### Table of density of states near the Fermi level and net spin moment per atom for films that contain nickel

PBE calculations in FLEUR supply the density of states near the Fermi level and net spin moment per atom for the 11 films that contain nickel of this table. All structures come from an earlier relaxation with LDA.

| crystal | crystal structure | film | DOS within 0.2 eV of the Fermi level (states/eV per atom) | net moment per atom (μB) |
|---|---|---|---|---|
| MnAl2Ni(110) | P4/mmm | 3.9 Å | 0.7 | 0.61 |
| Fe2CoNi(110) | P4/mmm | 8.1 Å | 0.8 | 1.97 |
| Al2Fe4Ni3(10-10) | – | 10 Å, Al at the surface | 1.0 | 1.07 |
| Fe2CoNi2Pt(100) | – | 12 Å, Pt at the surface | 1.1 | 1.28 |
| FeNi2Pt(110) | Pmmm | 8.3 Å | 1.1 | 1.12 |
| FeNi(0001) | – | 8 Å, Fe at the surface | 1.1 | 1.49 |
| NiCu(0001) | – | 8 Å, Cu at the surface | 1.2 | 0.21 |
| Fe2Ni(10-10) | – | 10 Å, Fe at the surface | 1.2 | 1.85 |
| FeCoNi(100) | – | 12 Å, Co at the surface | 1.2 | 1.45 |
| NiPd(0001) | – | 8 Å, Pd at the surface | 1.3 | 0.43 |
| Fe4Ni3Ru2(10-10) | – | 10 Å, Ru at the surface | 1.4 | 1.25 |

The net spin moment per atom ranges from 0.21 μB for NiCu(0001) to 1.97 μB for Fe2CoNi(110). No clear link between the density of states near the Fermi level and the net spin moment per atom appears in these data. For the 8 crystals that contain iron, the mean net spin moment per atom comes to 1.44 μB. For the others it comes to 0.42 μB.